**Table of maximum gap near the Fermi level and maximum atomic spin moment for point defects in crystals that contain oxygen**

This table holds calculated values of the maximum gap near the Fermi level and maximum atomic spin moment for 10 point defects in crystals that contain oxygen. The calculations were done in VASP 6.6.1 at the MS-B86bl level. The crystal structures were not relaxed with the same method. That step had already been done with r2SCAN.

| crystal | crystal structure | defect | max. gap near the Fermi level (eV) | max. spin moment of an atom (μB) |
|---|---|---|---|---|
| SrWO4 | I4_1/a | K-doped, cell of 24 atoms | 4.680 | 0.1 |
| SiO2 | I-42d | Ga-doped, cell of 48 atoms | 6.187 | 0.1 |
| Mg2GeO4 | spinel | B-doped, cell of 56 atoms | 3.400 | 0.2 |
| Sr3GeO5 | P-43m | Al-doped, cell of 36 atoms | 3.241 | 0.2 |
| Sr4SnO6 | R-3c | Sb-doped, cell of 44 atoms | 2.713 | 0.2 |
| Ca2SnO4 | Pbam | Cd-doped, cell of 28 atoms | 2.220 | 0.3 |
| LiNbO3 | R3c | 12.5% Si | 3.093 | 0.4 |
| Si2N2O | Cmc2_1 | Na-doped, cell of 30 atoms | 4.095 | 0.5 |
| TaInO4 | P2/c | Ir-doped, cell of 24 atoms | 1.665 | 1.1 |
| ScVO4 | I4_1/a | Mn-doped, cell of 24 atoms | 1.726 | 1.6 |

Crystals with a larger maximum atomic spin moment mostly have a smaller maximum gap near the Fermi level, although this is a tendency rather than a strict rule. Compare Na-doped Si2N2O with Sb-doped Sr4SnO6. Although the maximum atomic spin moment of Na-doped Si2N2O (0.5 μB) is larger than that of Sb-doped Sr4SnO6 (0.2 μB), the maximum gap near the Fermi level of Na-doped Si2N2O (4.095 eV) is larger than that of Sb-doped Sr4SnO6 (2.713 eV). For the 3 crystals that contain strontium, the mean maximum atomic spin moment comes to 0.2 μB. The remaining crystals average 0.6 μB.